Calculated values of minimum direct gap and mean nearest-neighbour distance for crystals with the cubic perovskite structure that contain oxygen

The minimum direct gap and mean nearest-neighbour distance of 9 crystals with the cubic perovskite structure that contain oxygen were computed at the LDA level with GPAW 26.7.0. The table below gives the results. Unlike the other columns, the mean atomic mass came from the formula rather than from the calculations.

| crystal | minimum direct gap (eV) | mean nearest-neighbour distance (Å) | mean atomic mass (u) |
|---|---|---|---|
| CaTiO3 | 2.31 | 2.0631 | 27 |
| LiNbO3 | 2.49 | 2.1015 | 30 |
| SrSiO3 | 3.88 | 1.9664 | 33 |
| YAlO3 | 3.40 | 1.9750 | 33 |
| SrTiO3 | 2.18 | 2.0905 | 37 |
| RbNbO3 | 1.97 | 2.1553 | 45 |
| BaTiO3 | 1.87 | 2.1366 | 47 |
| NaTaO3 | 3.00 | 2.1165 | 50 |
| HfPbO3 | 2.36 | 2.2103 | 87 |

HfPbO3 had the largest mean nearest-neighbour distance, at 2.2103 Å, and SrSiO3 the smallest, at 1.9664 Å. Where the mean nearest-neighbour distance was larger, the mean atomic mass was usually higher too. CaTiO3 (mean nearest-neighbour distance 2.0631 Å, mean atomic mass 27 u) and SrSiO3 (mean nearest-neighbour distance 1.9664 Å, mean atomic mass 33 u) did not fit: the crystal with the larger mean nearest-neighbour distance had the lower mean atomic mass. Down one group of the periodic table, the mean nearest-neighbour distance rose steadily: CaTiO3 2.0631 Å, SrTiO3 2.0905 Å, BaTiO3 2.1366 Å.